**Calculated volume per atom and minimum optical phonon frequency for crystals of space group P3m1**

For 10 crystals of space group P3m1, volume per atom and minimum optical phonon frequency were calculated with PBE in VASP 6.6.1. The table sums up what came out.

<table>
<tr><th>crystal</th><th>volume per atom (Å³)</th><th>min. optical phonon at Γ (cm⁻¹)</th></tr>
<tr><td>Ba2TeO</td><td>40.428</td><td>24</td></tr>
<tr><td>AlGa3In2Sb6</td><td>32.208</td><td>25</td></tr>
<tr><td>Mg3TeSeS</td><td>27.843</td><td>40</td></tr>
<tr><td>SiSn</td><td>27.817</td><td>47</td></tr>
<tr><td>GePb2C</td><td>25.952</td><td>32</td></tr>
<tr><td>ZnCd3S4</td><td>24.603</td><td>37</td></tr>
<tr><td>AlAsN2</td><td>14.599</td><td>109</td></tr>
<tr><td>HfMoC</td><td>14.193</td><td>124</td></tr>
<tr><td>YAl3N4</td><td>12.367</td><td>78</td></tr>
<tr><td>MgCo2O3</td><td>11.950</td><td>76</td></tr>
</table>

The volume per atom is largest for Ba2TeO, at 40.428 Å³, and smallest for MgCo2O3, at 11.950 Å³. Sorting by minimum optical phonon frequency mostly sorts by volume per atom in reverse: crystals with a higher minimum optical phonon frequency generally show a smaller volume per atom. Mg3TeSeS goes against this: its minimum optical phonon frequency is higher than that of GePb2C (40 cm⁻¹ against 32 cm⁻¹), yet its volume per atom is larger (27.843 Å³ against 25.952 Å³).